This table lists the formation energy and density of states near the Fermi level of 17 crystals that contain silicon. The values were calculated with rev-vdW-DF2 in Quantum ESPRESSO.

```
crystal            formation energy (eV/atom)  DOS within 0.2 eV of the Fermi level (states/eV per atom)
TiSiC2 (P-6m2)                          0.203                                                      0.107
CdSiSe2 (P-6m2)                        -0.099                                                      0.260
HfSi3SnC3 (R3m)                        -0.008                                                      0.300
Si4Ge4PbC (R3m)                         0.388                                                      0.237
SiSeBr2 (C2/m)                         -0.236                                                      0.250
CdSiTe2Se (R3m)                        -0.085                                                      0.403
CdSiSbCl (P3m1)                        -0.001                                                      0.516
ZrSiC2 (P-6m2)                          0.775                                                      0.376
HfSiC2 (P-6m2)                          0.372                                                      0.185
SiPbSe3 (R3m)                          -0.259                                                      0.235
NbSiSnC (Pmm2)                          0.480                                                      0.627
Si2GeSnC2 (P3m1)                        0.068                                                      0.307
SiPbBi2 (R3m)                           0.344                                                      0.484
Si3GeSn2C4 (P3m1)                       0.160                                                      0.160
SiGe2C (P-6m2)                          1.274                                                      0.241
CdSiNCl (P3m1)                         -0.123                                                      0.282
TaSi4Ge2C3 (R3m)                        0.092                                                      0.342
```

In this table, the density of states near the Fermi level and the formation energy are not clearly related. The highest formation energy in the table belongs to SiGe2C (1.274 eV/atom). The lowest formation energy belongs to SiPbSe3 (-0.259 eV/atom).